In this example we consider 7 crystals of space group P2_1/m that contain oxygen. For each of them the band gap, lattice parameter c, volume per atom and formation energy were calculated at the LDA level using CP2K, and the results are collected in the following table. Measured volumes are usually slightly larger than those from LDA, so the calculated densities tend to be slightly too high.

```
crystal  band gap (eV)    c (Å)  volume per atom (Å³)  formation energy (eV/atom)
In4O3              0.0  11.0632                 16.35                     -1.1240
CdSnO2             0.4   7.6768                 16.41                     -1.1959
Ga4O3              0.0   9.8032                 12.74                     -1.2351
ZnSnO2             0.8   7.2830                 14.37                     -1.3404
Cd3SO6             0.2   7.0583                 12.55                     -1.3417
Ca3SO6             3.5   7.0640                 12.92                     -2.7205
ZrTiO4             2.9   7.3753                 10.36                     -3.5729
```

Among these crystals, the lattice parameter c is largest for In4O3 and smallest for Cd3SO6, with values of 11.0632 Å and 7.0583 Å respectively. When we compare formation energy and lattice parameter c, we find that the two tend to rise together: a higher formation energy mostly goes with a larger lattice parameter c. Not every crystal fits this picture. For Cd3SO6 the formation energy is -1.3417 eV/atom, which is higher than the -3.5729 eV/atom of ZrTiO4, but for ZrTiO4 the lattice parameter c is 7.3753 Å, and that of Cd3SO6, 7.0583 Å, is smaller.